### Crystals that contain nitrogen: formation energy and effective electron mass

The table lists formation energy and effective electron mass for 8 crystals that contain nitrogen, all calculated with r2SCAN in VASP 6.6.1.

```
crystal             formation energy (eV/atom)  electron mass (mₑ)
Ge3N4 (I-43d)                           -0.146                 0.2
Sc2GaN3 (I4/mmm)                        -1.489                 0.3
YSc2Al3N6 (P2/m)                        -1.531                 0.3
Y2ScGaN4 (Cm)                           -1.507                 0.4
Y2ScAl2InN6 (C2/m)                      -1.326                 0.4
AlGaB2N4 (P3m1)                         -0.861                 0.5
Sc3Ga2InN6 (C2)                         -1.103                 0.6
CaMgMo2N6 (Cm)                          -0.671                 0.8
```

In this table the effective electron mass and the formation energy show no clear relation. Taking the 5 crystals that contain scandium as one group, their mean formation energy is -1.391 eV/atom, against -0.559 eV/atom for the rest. Looking at the formation energy alone, the range runs from -1.531 eV/atom for YSc2Al3N6 to -0.146 eV/atom for Ge3N4.